Formation energy and mean nearest-neighbour distance for a set of crystals of three elements

Using optB86b-vdW as implemented in VASP, the formation energy and mean nearest-neighbour distance of 11 crystals of three elements were calculated. The results are shown below.

```
crystal           formation energy (eV/atom)  mean nearest-neighbour distance (Å)
Ta2VN3 (R32)                          −1.359                                2.168
Ti3NbSi8 (C222)                       −0.566                                2.541
Bi2TeSe2 (Cm)                         −0.329                                2.951
In2Ni3Sn (P-6m2)                      −0.239                                2.624
HfSiC2 (P6_3mc)                       −0.070                                1.972
B2AsN (P-4m2)                          0.017                                1.785
AsPTe3 (C2/m)                          0.071                                2.802
Zr2Cu3Ag (P3m1)                        0.140                                2.706
Ge2SnPb (P-4m2)                        0.165                                2.714
Nb2Cu3Ag (P3m1)                        0.216                                2.682
SiGe2Pb (P-4m2)                        0.243                                2.541
```

For the crystals listed, the formation energy and the mean nearest-neighbour distance appear to be unrelated in any clear way.